Crystals that contain germanium: mean nearest-neighbour distance and formation energy

Below you will find 11 crystals that contain germanium, each with its mean nearest-neighbour distance and formation energy as calculated in SIESTA with PW91.

```
crystal      structure  mean nearest-neighbour distance (Å)  formation energy (eV/atom)
Ge8Se5S3          C2/m                               2.7928                       -0.28
Zr2Si3GeN8          Pm                               1.8281                       -1.03
Si2GeSn2           R3m                               2.5786                        0.13
ZrTiGe2         Pmn2_1                               2.6667                       -0.67
Si3GeSn2N8          Pm                               1.8424                       -0.40
SiGe5Sn2           R3m                               2.5576                        0.07
Li2GeO3         Cmc2_1                               1.8412                       -1.94
W2SiGe            Pmm2                               2.5508                        0.12
Ti3Pt3Si2Ge        P-6                               2.5299                       -0.89
GeSn3O8           Pmmm                               2.0433                       -1.47
Ti3Ni3Si2Ge        P-6                               2.4414                       -0.75
```

The mean nearest-neighbour distance ranges from 1.8281 Å for Zr2Si3GeN8 up to 2.7928 Å for Ge8Se5S3. As a rough guide, the crystals whose mean nearest-neighbour distance is larger are mostly also the ones whose formation energy is higher.

The tendency does not hold for ZrTiGe2 and W2SiGe. Although ZrTiGe2 has a larger mean nearest-neighbour distance (2.6667 Å against 2.5508 Å), its formation energy (-0.67 eV/atom) is lower than that of W2SiGe (0.12 eV/atom). Another pair that does not fit is Ti3Pt3Si2Ge and Si3GeSn2N8. Although Ti3Pt3Si2Ge has the larger mean nearest-neighbour distance, at 2.5299 Å versus 1.8424 Å, its formation energy is lower: -0.89 eV/atom against -0.40 eV/atom for Si3GeSn2N8.